Crystals that contain titanium: volume per atom and Poisson's ratio

The values in the following table are the volume per atom and Poisson's ratio of 10 crystals that contain titanium. I obtained them from MACE-MPA-0 calculations carried out in MACE 0.3.16.

```
crystal    structure  volume per atom (Å³)  Poisson's ratio
Ti5NbN6        P-3m1                   9.7            0.248
BaCaTi2O6       P4mm                  12.9            0.251
TiNbAl4         Amm2                  15.9            0.263
MgTiTa2O8         P2                  11.4            0.295
HfTiSe4       P2_1/m                  22.2            0.306
Ti2AlCu         Pmmm                  15.2            0.316
BaTiS3           R3m                  22.9            0.348
TiAlCuRh        P4mm                  14.0            0.366
Ti2CoO4       spinel                  11.1            0.369
TiCoCu2         Pmmm                  12.8            0.378
```

Sorting the crystals by volume per atom brings no clear order into their Poisson's ratio.